Computed values of transverse speed of sound and Fermi velocity for elemental crystals

This table holds calculated transverse speed of sound and Fermi velocity for 7 elemental crystals. I ran the calculations in VASP at the PBEsol level.

```
crystal  structure  transverse speed of sound (km/s)  mean Fermi velocity (×10⁵ m/s)
Gd             fcc                               1.5                            2.79
Rh             fcc                               3.8                            6.24
Rb             hcp                               0.7                            6.82
Mg            R-3m                               3.3                           10.23
Cu             fcc                               2.5                           10.99
Si           Pm-3m                               2.8                           13.19
Ge        I4_1/amd                               2.5                           13.53
```

There is no clear tendency linking the transverse speed of sound with the Fermi velocity among these crystals. The Fermi velocity of Ge, 13.53 ×10⁵ m/s, is the highest in the table, and that of Gd, 2.79 ×10⁵ m/s, is the lowest.